# A survey of effective hole mass, formation energy, mean nearest-neighbour distance and effective electron mass in crystals of space group Cm

The table below lists the calculated effective hole mass, formation energy, mean nearest-neighbour distance and effective electron mass of 10 crystals of space group Cm. All values were obtained with PBE+D3(BJ) in GPAW.

```
crystal,hole mass (mₑ),formation energy (eV/atom),mean nearest-neighbour distance (Å),electron mass (mₑ)
In6TeSe4S,0.14,-0.463,2.68,0.08
In6TeSe2S3,0.15,-0.498,2.61,0.09
Ga8Se7S,0.23,-0.585,2.44,0.12
Ga8Te3Se3S2,0.23,-0.485,2.47,0.14
Ga7InSe4S4,0.30,-0.620,2.42,0.15
Ga3Te2Se,0.30,-0.388,2.52,0.21
HfSn3Se3S5,0.44,-0.717,2.60,0.54
Sn3Se5S,0.58,-0.400,2.68,0.28
W2MoSe2S4,0.72,-0.861,2.43,0.60
Sb2AsPS6,0.76,-0.261,2.34,0.59
```

A larger effective electron mass usually goes along with a larger effective hole mass, although the pattern is not strict. The tendency does not hold everywhere. For HfSn3Se3S5, the effective electron mass is 0.54 mₑ, above the 0.28 mₑ of Sn3Se5S, but the effective hole mass of HfSn3Se3S5, 0.44 mₑ, is smaller than that of Sn3Se5S, 0.58 mₑ.

Of all the entries, W2MoSe2S4 shows the largest effective electron mass and In6TeSe4S the smallest: 0.60 mₑ against 0.08 mₑ. Separating out the 4 crystals that contain tellurium gives an average effective electron mass of 0.13 mₑ for this group and 0.38 mₑ for all others.